**A table of minimum direct gaps for crystals that contain gallium**

For this part of the report we calculated the minimum direct gaps of 7 crystals that contain gallium using r2SCAN in the unnamed plane-wave code, and the results are collected in the table. For the crystal structures we relied on a previous relaxation done with PBE+D3(BJ). Unlike the other columns, the mean atomic mass is taken from the formula and not from the calculations.

| crystal | structure | minimum direct gap (eV) | mean atomic mass (u) |
|---|---|---|---|
| Ga3AlN4 | Imm2 | 2.23 | 37 |
| Ga4GeO8 | C2/m | 2.84 | 37 |
| GaCuCl4 | P2/m | 0.95 | 46 |
| Ga4GeS8 | C2/m | 1.07 | 47 |
| Ga2SeS | P-6m2 | 1.56 | 63 |
| Ga4GeSe8 | C2/m | 0.50 | 76 |
| GaIn3Se3S | Pm | 0.89 | 85 |

Ga4GeO8 comes out with the largest minimum direct gap in the table, 2.84 eV, while Ga4GeSe8 has the smallest, 0.50 eV. When we compare the minimum direct gap with the mean atomic mass, we see that a larger minimum direct gap usually comes with a lower mean atomic mass.

One case that goes against this is Ga2SeS compared with GaCuCl4. With a minimum direct gap of 1.56 eV against 0.95 eV, Ga2SeS has the larger minimum direct gap, but its mean atomic mass of 63 u is higher than the 46 u of GaCuCl4. In Ga4GeO8 2.84 eV, Ga4GeS8 1.07 eV, Ga4GeSe8 0.50 eV, only one element is replaced, each time by the one below it in the same group, and the minimum direct gap keeps falling. For the 3 crystals in the table that contain selenium, the mean minimum direct gap comes to 0.98 eV. For all the others it is 1.77 eV.